We calculated the lattice parameter a, formation energy and band gap of 8 crystals of space group P-31m. The method was PBEsol, and the program was ABINIT. The results fill the table below.

<table>
<tr><th>crystal</th><th>a (Å)</th><th>formation energy (eV/atom)</th><th>band gap (eV)</th></tr>
<tr><td>Nb2PbO6</td><td>5.31</td><td>-2.420</td><td>2.1</td></tr>
<tr><td>Y6O</td><td>6.18</td><td>-0.834</td><td>0.0</td></tr>
<tr><td>Ti6O</td><td>5.05</td><td>-0.865</td><td>0.0</td></tr>
<tr><td>La2MoO6</td><td>5.75</td><td>-2.656</td><td>1.8</td></tr>
<tr><td>In2MoO6</td><td>5.27</td><td>-1.666</td><td>2.0</td></tr>
<tr><td>Al2MoO6</td><td>4.76</td><td>-2.554</td><td>1.7</td></tr>
<tr><td>Sc6O</td><td>5.63</td><td>-0.877</td><td>0.0</td></tr>
<tr><td>Tl2MoO6</td><td>5.43</td><td>-1.126</td><td>1.0</td></tr>
</table>

The lattice parameter a and the band gap vary here without a clear connection. At the top for lattice parameter a stands Y6O, with 6.18 Å. At the bottom stands Al2MoO6, with 4.76 Å.

The band gaps here come from PBEsol. Such values are usually smaller than measured ones.